The following table gives calculated mean nearest-neighbour distance, band gap and electronic permittivity for 16 crystals of 5 elements. The calculations used PBEsol and were carried out in Quantum ESPRESSO.

| crystal | structure | mean nearest-neighbour distance (Å) | band gap (eV) | electronic relative permittivity |
|---|---|---|---|---|
| CsRbNa2Be2F8 | P3 | 1.85 | 6.273 | 1.884 |
| KSrCO3F | P-6m2 | 1.82 | 4.212 | 2.376 |
| KCaCO3F | P-6m2 | 1.76 | 4.433 | 2.459 |
| Cs2LiIrC6N6 | Fm-3m | 1.62 | 5.381 | 2.738 |
| CsRbNaYCl6 | F-43m | 2.84 | 5.056 | 2.784 |
| KPH2SO3 | Cm | 1.51 | 4.620 | 2.808 |
| Cs2NaLaBr4Cl2 | I4/mmm | 3.02 | 4.442 | 2.994 |
| CsNaYTlCl6 | F-43m | 2.83 | 4.209 | 3.153 |
| BaSrZrHfO6 | Pmmm | 2.24 | 3.424 | 4.650 |
| BaCaZrHfO6 | F-43m | 2.23 | 3.427 | 4.676 |
| BaSrHfTiO6 | F-43m | 2.15 | 2.512 | 5.330 |
| KBaZrNbO6 | F-43m | 2.19 | 2.297 | 5.355 |
| Al2InSi3C3N3 | P31m | 1.87 | 2.919 | 6.299 |
| AlIn2Si3C3N3 | P31m | 1.88 | 2.267 | 6.741 |
| Zn2Be3CdTe3Se3 | P31m | 2.35 | 1.310 | 7.440 |
| YScAlInN4 | Cm | 2.19 | 1.254 | 8.860 |

The highest electronic permittivity in the table belongs to YScAlInN4, and the lowest electronic permittivity belongs to CsRbNa2Be2F8. The table shows an inverse tendency between band gap and electronic permittivity. A larger band gap mostly comes with a lower electronic permittivity.

CsRbNaYCl6 and KSrCO3F go against this tendency. The band gap of CsRbNaYCl6 (5.056 eV) is larger than that of KSrCO3F (4.212 eV), yet its electronic permittivity (2.784) is higher than the electronic permittivity of KSrCO3F (2.376). A second exception is KPH2SO3, which has a larger band gap than KCaCO3F (4.620 eV against 4.433 eV), yet its electronic permittivity is higher than that of KCaCO3F (2.808 against 2.459). The 3 crystals that contain indium have a mean electronic permittivity of 7.300. The others average 3.742. These results do not establish that each crystal can be made. Some of them exist only as calculated structures.